Crystals that contain titanium: maximum atomic spin moment, density of states near the Fermi level and degree of spin polarisation near the Fermi level

The table covers 7 crystals that contain titanium. Its columns give the maximum atomic spin moment, density of states near the Fermi level and degree of spin polarisation near the Fermi level, computed with BLYP in SIESTA. Structural relaxation was done first, with PBEsol, not with the method used for the values here. Bear in mind that the mean atomic mass is not a computed value. The formula fixes it.

```
crystal     structure  max. spin moment of an atom (μB)  DOS within 0.2 eV of the Fermi level (states/eV per atom)  degree of spin polarisation (%)  mean atomic mass (u)
Ti2Co          I4/mmm                             0.246                                                       0.87                              5.1                 51.56
TiCu2Au        P4/mmm                             0.419                                                       0.76                             26.0                 92.98
TiNbO4          I-4m2                             0.365                                                       0.58                             52.6                 34.13
TiFeSb   half-Heusler                             1.149                                                       0.94                             71.2                 75.16
TiTaO4           R-3m                             0.790                                                       0.69                             91.6                 48.80
TiVO4            Cmmm                             0.921                                                       0.47                             99.4                 27.13
TiVO4            R-3m                             1.033                                                       0.52                            100.0                 27.13
```

TiVO4 (R-3m) has the highest degree of spin polarisation near the Fermi level in the table, at 100.0 %. Ti2Co has the lowest degree of spin polarisation near the Fermi level, at 5.1 %. Compare the maximum atomic spin moment with the degree of spin polarisation near the Fermi level. In most cases the crystal whose maximum atomic spin moment is larger also has the higher degree of spin polarisation near the Fermi level. TiFeSb and TiVO4 (Cmmm) break the pattern. With 1.149 μB against 0.921 μB, TiFeSb has the larger maximum atomic spin moment. Its degree of spin polarisation near the Fermi level of 71.2 % is lower than the 99.4 % of TiVO4 (Cmmm).